This table covers 8 films that contain manganese. For each, it gives the maximum atomic spin moment and work function. We calculated them with PBE in Quantum ESPRESSO 7.5.

```
crystal	crystal structure	film	max. spin moment of an atom (μB)	work function (eV)
MnCoNiPd(110)	Pmm2	4.3 Å	3.7	4.7
MnFeCo2(010)	Immm	8.1 Å	3.4	4.8
MnAlNiSi(110)	F-43m	8.0 Å	3.0	4.6
BaMn2As2(101)	I4/mmm	7.5 Å	3.0	3.8
Mn3Sn(0001)	P6_3/mmc	6.5 Å	2.7	4.4
MnPt3(111)	Cu3Au type	4.5 Å	4.0	5.2
CaMn2Pb2(100)	I4/mmm	6.8 Å	3.3	3.5
MnCo2Au(110)	Pmm2	8.6 Å	3.7	4.7
```

The work function is largest for MnPt3(111), at 5.2 eV. It is smallest for CaMn2Pb2(100), at 3.5 eV. The maximum atomic spin moment and the work function tend to rise together. A larger maximum atomic spin moment usually goes with a larger work function. An exception is CaMn2Pb2(100). Its maximum atomic spin moment of 3.3 μB is larger than the 2.7 μB of Mn3Sn(0001). Its work function of 3.5 eV is smaller than the 4.4 eV of Mn3Sn(0001).